# Table of computed surface energy and work function for films with (001) faces

We compute the surface energy and work function of 8 films with (001) faces with r2SCAN, using GPAW, and collect the results in the table below.

| crystal | crystal structure | film | surface energy (J/m²) | work function (eV) |
|---|---|---|---|---|
| TaAg(001) | P4/nmm | 6.0 Å | 4.3 | 4.8 |
| TiCu(001) | P4/nmm | 5.8 Å | 2.9 | 4.2 |
| WMo2Si6(001) | C222 | 19.7 Å | 2.0 | 4.1 |
| TiTa2C3(001) | Immm | 9.3 Å | 3.9 | 4.0 |
| Ti2Cu(001) | I4/mmm | 5.3 Å | 2.8 | 3.9 |
| SrSi2(001) | P4_332 | 6.6 Å | 0.9 | 3.4 |
| YSe(001) | rock salt | 14.2 Å | 0.5 | 2.8 |
| K(001) | bcc | 10.4 Å | 0.1 | 2.2 |

The surface energy and the work function follow a common trend: where the surface energy is higher, the work function is usually larger too. Compared with TiCu(001), TiTa2C3(001) has a higher surface energy (3.9 J/m² against 2.9 J/m²), yet a smaller work function (4.0 eV against 4.2 eV), contrary to the trend. The work function ranges from 2.2 eV for K(001) to 4.8 eV for TaAg(001).